The table lists formation energy, band gap and mean nearest-neighbour distance for 8 crystals of space group P2_1/m. All values were calculated with rev-vdW-DF2 in CP2K.

| crystal | formation energy (eV/atom) | band gap (eV) | mean nearest-neighbour distance (Å) |
|---|---|---|---|
| TiSnTeSe3 | -0.605 | 0.000 | 2.68 |
| NbBiTe4 | -0.199 | 0.000 | 2.91 |
| Mo2SeS3 | -0.940 | 0.801 | 2.44 |
| ReMoTe4 | 0.000 | 0.000 | 2.74 |
| TiS3 | -1.243 | 0.252 | 2.26 |
| ReMoSe4 | -0.402 | 0.000 | 2.53 |
| ReMoS4 | -0.807 | 0.000 | 2.39 |
| HfS3 | -1.458 | 1.156 | 2.34 |

In most cases, the crystal with the larger mean nearest-neighbour distance also has the higher formation energy. An exception: TiSnTeSe3 has a larger mean nearest-neighbour distance than ReMoSe4 (2.68 Å against 2.53 Å), yet its formation energy of -0.605 eV/atom is lower than the -0.402 eV/atom of ReMoSe4. NbBiTe4 and TiS3 mark the two ends of the mean nearest-neighbour distance range. The value is 2.91 Å for NbBiTe4 and 2.26 Å for TiS3. The mean nearest-neighbour distance grows at each step down the group in the series ReMoS4 2.39 Å, ReMoSe4 2.53 Å, ReMoTe4 2.74 Å.